**Calculated values of maximum gap near the Fermi level, change in volume per atom and distance to the site's neighbours for point defects in crystals that contain tellurium**

For 8 point defects in crystals that contain tellurium, the table gives the maximum gap near the Fermi level, change in volume per atom and distance to the site's neighbours. The values come from calculations with PBEsol, carried out in the unnamed plane-wave code.

| crystal | crystal structure | defect | max. gap near the Fermi level (eV) | change in volume (%) | mean distance to neighbours (Å) |
|---|---|---|---|---|---|
| Sc6TeO12 | R-3 | Y-doped, cell of 38 atoms | 3.48 | 1.70 | 2.2372 |
| MgTe | wurtzite | Ti-doped, cell of 48 atoms | 1.84 | −0.05 | 2.7591 |
| CdCu2SiTe4 | I-42m | Se-doped, cell of 32 atoms | 0.34 | −1.31 | 2.4684 |
| PbTe | rock salt | Sc-doped, cell of 32 atoms | 0.80 | −1.38 | 2.9985 |
| Pb5Te3Se2 | R-3m | Li-doped, cell of 30 atoms | 0.61 | −2.10 | 2.9745 |
| Zn5CdTe6 | Cm | As-doped, cell of 24 atoms | 1.00 | −2.21 | 2.4089 |
| TlAgTe | Pnma | As-doped, cell of 24 atoms | 0.29 | −2.30 | 2.6201 |
| CdTe | wurtzite | 12.5% Ge | 0.34 | −2.73 | 2.6227 |

Crystals with a larger change in volume per atom tend to have a larger maximum gap near the Fermi level as well. Se-doped CdCu2SiTe4 and As-doped Zn5CdTe6 form an exception. The change in volume per atom of Se-doped CdCu2SiTe4 (−1.31 %) is larger than that of As-doped Zn5CdTe6 (−2.21 %). Even so, the maximum gap near the Fermi level of Se-doped CdCu2SiTe4 (0.34 eV) is smaller than that of As-doped Zn5CdTe6 (1.00 eV). Averaged over the 3 crystals that contain cadmium, the change in volume per atom is −2.08 %. For the remaining crystals the mean is −0.83 %. At 1.70 %, the change in volume per atom of Y-doped Sc6TeO12 is the largest in the table. At the other end stands CdTe with 12.5% Ge, with −2.73 %.